**Results for change in volume per atom, substitution energy and distance to the site's neighbours of vanadium-doped crystals**

In the table that follows, 12 vanadium-doped crystals are listed together with their change in volume per atom, substitution energy and distance to the site's neighbours, as calculated with SevenNet-0 in SevenNet 0.13.0.

| crystal | crystal structure | defect | change in volume (%) | substitution energy (eV) | mean distance to neighbours (Å) |
|---|---|---|---|---|---|
| ZrTa2C3 | P-3m1 | V-doped, cell of 24 atoms | -2.27 | 1.9 | 2.2624 |
| TiPt3 | P6_3/mmc | V-doped, cell of 32 atoms | -0.19 | 1.7 | 2.7832 |
| TiIr3 | Cu3Au type | V-doped, cell of 32 atoms | -0.24 | 1.2 | 2.6875 |
| TaNb3C4 | Pm-3m | V-doped, cell of 32 atoms | -0.98 | 0.9 | 2.2304 |
| CdTe | wurtzite | V-doped, cell of 36 atoms | -1.22 | 0.9 | 2.6697 |
| NbN | WC type | V-doped, cell of 36 atoms | -0.74 | 0.6 | 2.2202 |
| MoSi2 | Fmmm | V-doped, +0.75% biaxial strain in the (110) plane, cell of 27 atoms | -0.57 | 0.4 | 2.5984 |
| TaNbWP3 | P3m1 | V-doped, cell of 24 atoms | -1.27 | 0.3 | 2.4441 |
| W2MoSi6 | C222 | V-doped, cell of 36 atoms | -0.34 | 0.0 | 2.6029 |
| WSi2 | I4/mmm | V-doped, cell of 27 atoms | -0.72 | -0.2 | 2.5989 |
| W2B | I4/mcm | V-doped, cell of 24 atoms | -0.90 | -0.4 | 2.7527 |
| ZrCr3Al2C2 | P3m1 | V-doped, cell of 32 atoms | 0.15 | -0.7 | 1.9986 |

No clear relation between the substitution energy and the distance to the site's neighbours can be discerned in this table. Of the crystals listed, 3 contain carbon. Their mean distance to the site's neighbours is 2.1638 Å, against 2.5953 Å for the others. At one end of the range lies V-doped TiPt3, with a distance to the site's neighbours of 2.7832 Å, and at the other end lies V-doped ZrCr3Al2C2, with a distance to the site's neighbours of 1.9986 Å. The defects are neutral, and their energies refer to atoms exchanged with the pure elements.